The table lists the surface energy and mean nearest-neighbour distance of 19 films with (110) faces, calculated with MACE-MPA-0 in MACE.

```
crystal,crystal structure,film,surface energy (J/m²),mean nearest-neighbour distance (Å)
NaTl(110),CsCl type,13.6 Å,0.3,3.3236
SnAs(110),rock salt,8.1 Å,0.4,2.7553
GdO(110),zinc blende,7.6 Å,0.6,2.2353
Nb2O5(110),C2/m,11.0 Å,0.6,1.8643
YInN2(110),P4/mmm,4.8 Å,0.8,2.2877
Mg2AgPt(110),P4/mmm,4.4 Å,1.0,2.7424
Al3Rh(110),P4/mmm,6.0 Å,1.3,2.6102
GaInN2(110),I-42d,6.8 Å,1.4,1.9619
CoNiSi4(110),I4_1/amd,7.6 Å,1.4,2.3052
AlNiCu(110),I4mm,12.3 Å,1.4,2.4661
Al3NiCuIr(110),P4mm,4.2 Å,1.5,2.4903
MnNi(110),P4/mmm,6.1 Å,1.7,2.4755
CoNiPd(110),I4mm,3.7 Å,1.8,2.3855
TiAl2Co2(110),I4mm,6.0 Å,1.8,2.4386
FePt(110),P4/mmm,9.5 Å,2.0,2.6679
NbAlRu2(110),P4/mmm,8.7 Å,2.1,2.6385
Co(110),fcc,11.0 Å,2.6,2.4158
CoNi3B2(110),Fmm2,5.4 Å,2.8,2.0335
Ni(110),fcc,11.0 Å,3.3,2.4265
```

The values showed no evident connection between surface energy and mean nearest-neighbour distance. The surface energy ranged from 0.3 J/m² for NaTl(110) to 3.3 J/m² for Ni(110). The mean surface energy was 2.1 J/m² for the 5 crystals that contain cobalt, against 1.3 J/m² for the rest.